The table below gives calculated values of the formation energy, volume per atom and density for 15 crystals that contain antimony. All calculations used PBE as implemented in the unnamed plane-wave code.

```
crystal             formation energy (eV/atom)  volume per atom (Å³)  density (g/cm³)
K6BiSb (P-6m2)                         -0.3970                45.365              2.6
Al2Sb2AsP3 (Amm2)                      -0.0046                25.574              3.8
Mg6BiSbAs2 (Ama2)                      -0.4062                27.538              3.8
Mg6BiSbAs2 (Aem2)                      -0.4251                27.316              3.8
Zn2CdSb2P4 (P-42m)                      0.1654                25.052              4.5
Li2Sb2Se3S (Pm)                        -0.6169                24.200              4.5
AlGa7Sb6N2 (R3m)                        0.0936                25.172              5.3
GaIn5Sb6 (Cm)                          -0.1240                35.371              5.4
In3SbAsP (Cmc2_1)                       0.0057                25.606              6.2
InSb (NiAs type)                        0.0460                29.358              6.7
ZnInCuSb2 (Pmmm)                        0.1807                23.660              6.8
Ba2InSbO6 (R-3)                        -2.1019                14.732              6.8
NaPd4Sb2 (R-3m)                        -0.3866                20.341              8.1
InPd2Sb (Pmma)                         -0.3897                19.563              9.5
PtSb2 (Pa-3)                           -0.4635                23.448             10.4
```

For these crystals, knowing the volume per atom gives little indication of the formation energy. Compared with measurement, PBE usually yields slightly larger volumes and hence slightly lower densities. Not all of these crystals are necessarily accessible, since calculations of this kind do not address whether they can be made, and some exist only on paper.